The formation energy, mean nearest-neighbour distance and minimum direct gap shown in the table for 12 crystals that contain iodine are not measured but computed, using SCAN as implemented in VASP 6.6.1. The mean atomic mass given in the table is not a result of the calculations but follows directly from the chemical formula.

```
crystal          structure  formation energy (eV/atom)  mean nearest-neighbour distance (Å)  mean atomic mass (u)  minimum direct gap (eV)
Pb2SbI                P3m1                     −0.2842                                3.143                 165.8                      0.5
CsPbI3    cubic perovskite                     −1.2484                                3.425                 144.2                      1.6
Ba2SbI                P3m1                     −1.5690                                3.462                 130.8                      1.8
Ag2PbAsI              P3m1                     −0.1532                                2.730                 125.0                      0.9
InI              rock salt                     −0.6042                                3.481                 120.9                      1.5
InI            zinc blende                     −0.4433                                3.396                 120.9                      2.5
AgI              rock salt                     −0.3366                                3.047                 117.4                      2.9
K2PtI3Br              Amm2                     −1.2200                                2.786                 104.8                      1.5
LiI               wurtzite                     −1.5027                                2.769                  66.9                      5.0
LiI              rock salt                     −1.4833                                3.002                  66.9                      5.1
LiI            zinc blende                     −1.5014                                2.768                  66.9                      5.0
Ca2PI                 P3m1                     −1.6104                                2.924                  59.5                      2.6
```

As a tendency, the crystals whose minimum direct gap is larger show a lower mean atomic mass, even if a few do not fit. A counterexample is provided by Ba2SbI, whose minimum direct gap of 1.8 eV is larger than the 1.5 eV of InI (rock salt), while its mean atomic mass (130.8 u) is nevertheless higher than the 120.9 u of InI (rock salt). A mean minimum direct gap of 5.0 eV is found for the 3 crystals that contain lithium, against 1.8 eV for all the rest.